# Crystals of space group I4/mmm: shear moduli

The table lists the shear moduli of 6 crystals of space group I4/mmm, calculated with rev-vdW-DF2 in CP2K. The mean atomic mass is determined by the formula and requires no calculation.

| crystal | mean atomic mass (u) | shear modulus (GPa) |
|---|---|---|
| BaPd2P2 | 82 | 44 |
| Cd5Te4Se | 115 | 22 |
| HgCl | 118 | 8 |
| Sn5Te4Se | 118 | 27 |
| Hg5Te4Se | 159 | 19 |
| TaPt2 | 190 | 75 |

Among the crystals listed, the shear modulus gives no clear indication of the mean atomic mass. The shear modulus ranges from 8 GPa for HgCl to 75 GPa for TaPt2. Averaged over the 3 crystals that contain selenium, the shear modulus is 23 GPa. Over the other crystals it is 42 GPa.